**Calculated formation energy, density and mean nearest-neighbour distance of crystals that contain nickel**

VASP calculations with r2SCAN give the formation energy, density and mean nearest-neighbour distance listed here for 11 crystals that contain nickel.

| crystal | formation energy (eV/atom) | density (g/cm³) | mean nearest-neighbour distance (Å) |
|---|---|---|---|
| TiNi2O4 (spinel) | -2.136 | 5.28 | 1.9051 |
| NiPd3Pt2Si3 (Pm) | -0.676 | 11.40 | 2.3904 |
| Ni3Pd2IrSi3 (Amm2) | -0.590 | 9.87 | 2.3231 |
| NiPd2RuSi4 (Pm) | -0.542 | 7.36 | 2.3684 |
| LaZnNi (P-62m) | -0.368 | 7.39 | 2.7438 |
| CoNi2Pt3Si3 (P3m1) | -0.333 | 11.07 | 2.3089 |
| NiSi (C2) | -0.233 | 6.46 | 2.3520 |
| Ni4SiSn3 (Pm) | -0.194 | 8.25 | 2.4187 |
| Al9Ni (P-6m2) | -0.064 | 3.30 | 2.6960 |
| Ni2AgGe (Heusler) | 0.043 | 9.58 | 2.5598 |
| AlNiCu2Ag (Pm) | 0.096 | 8.06 | 2.5519 |

The highest density belongs to NiPd3Pt2Si3 (11.40 g/cm³), the lowest to Al9Ni (3.30 g/cm³). Sorting by the density leaves the mean nearest-neighbour distance without a clear pattern.